### How crystals of space group I-4 differ in volume per atom and density

None of the values below were measured. The volume per atom and density of these 12 crystals of space group I-4 were calculated with SevenNet-0+D3(BJ) in SevenNet 0.13.0. Mean atomic mass comes straight from the formula rather than from the calculations.

\begin{tabular}{lrrr}
\hline
crystal & mean atomic mass (u) & volume per atom (Å³) & density (g/cm³) \\
\hline
BPO4 & 18 & 10.6 & 2.77 \\
LiGeBO4 & 22 & 10.1 & 3.64 \\
BPS4 & 28 & 18.3 & 2.58 \\
CsLiTeO4 & 47 & 20.5 & 3.83 \\
AlGaIn2N4 & 48 & 13.2 & 6.03 \\
ZnBeGeSnP4 & 49 & 19.4 & 4.16 \\
Li2GePbS4 & 53 & 22.9 & 3.82 \\
Gd2WSiO8 & 55 & 12.1 & 7.50 \\
Al2CdSe4 & 69 & 25.2 & 4.54 \\
Li2GePbSe4 & 76 & 26.6 & 4.75 \\
ZnIn2Se4 & 87 & 26.8 & 5.41 \\
Li2GePbTe4 & 101 & 32.8 & 5.09 \\
\hline
\end{tabular}

By and large, the larger the volume per atom, the higher the mean atomic mass. CsLiTeO4 and Gd2WSiO8 go against this tendency. CsLiTeO4 has the larger volume per atom (20.5 Å³ against 12.1 Å³), yet its mean atomic mass is lower than that of Gd2WSiO8: 47 u compared with 55 u. In the series Li2GePbS4 22.9 Å³, Li2GePbSe4 26.6 Å³, Li2GePbTe4 32.8 Å³, only one element changes, moving down its group, and the volume per atom grows every time.